Using VASP 6.6.1 with optB86b-vdW, we obtained the density and mean nearest-neighbour distance of 10 elemental crystals, listed in the table below.

\begin{tabular}{lrr}
\hline
crystal & density (g/cm³) & mean nearest-neighbour distance (Å) \\
\hline
Pb (bcc) & 11.2 & 3.419 \\
Bi (R-3m) & 9.8 & 3.096 \\
Sb (R-3m) & 6.5 & 2.950 \\
Pd (fcc) & 11.9 & 2.761 \\
As (Pm-3m) & 6.1 & 2.727 \\
As (R-3m) & 5.7 & 2.557 \\
As (Cmce) & 5.4 & 2.507 \\
Fe (bcc) & 8.4 & 2.428 \\
Si (I-43m) & 2.1 & 2.349 \\
Si (Cmcm) & 2.1 & 2.347 \\
\hline
\end{tabular}

The table shows a tendency for the mean nearest-neighbour distance to rise along with the density. Compare Pd and Bi: the density is 11.9 g/cm³ for Pd and 9.8 g/cm³ for Bi, while the mean nearest-neighbour distance is 2.761 Å and 3.096 Å. Against the tendency, the mean nearest-neighbour distance of Pd is smaller. Another exception appears for Fe and As (Pm-3m). The density of Fe is higher (8.4 g/cm³ against 6.1 g/cm³), while its mean nearest-neighbour distance of 2.428 Å is smaller than the 2.727 Å of As (Pm-3m). The mean nearest-neighbour distance spans from 2.347 Å for Si (Cmcm) to 3.419 Å for Pb.